This table holds calculated ionisation energy and minimum direct gap for 8 sheets that contain cadmium. The method is PBE+D3(BJ), the program GPAW.

| crystal | form | ionisation energy (eV) | minimum direct gap (eV) |
|---|---|---|---|
| ZnCd2Cl6 | 2 layers | 7.9 | 3.9 |
| CdF2 | single layer | 8.8 | 3.8 |
| CdCl2 | parallel, Cl over Cd | 8.0 | 3.8 |
| CdBr2 | single layer | 7.2 | 3.3 |
| CaCdBr4 | 3 layers | 7.3 | 3.3 |
| CdBiClO2 | 2 layers | 7.1 | 3.0 |
| CdI2 | parallel, I over Cd | 6.3 | 2.4 |
| Sc2CdSe4 | parallel, Se over Sc | 5.4 | 1.4 |

The ionisation energy is highest for CdF2 and lowest for Sc2CdSe4, at 8.8 eV and 5.4 eV. A larger minimum direct gap tends to go with a higher ionisation energy. ZnCd2Cl6 and CdF2 run against this: ZnCd2Cl6 has the larger minimum direct gap (3.9 eV against 3.8 eV), yet its ionisation energy is lower (7.9 eV against 8.8 eV).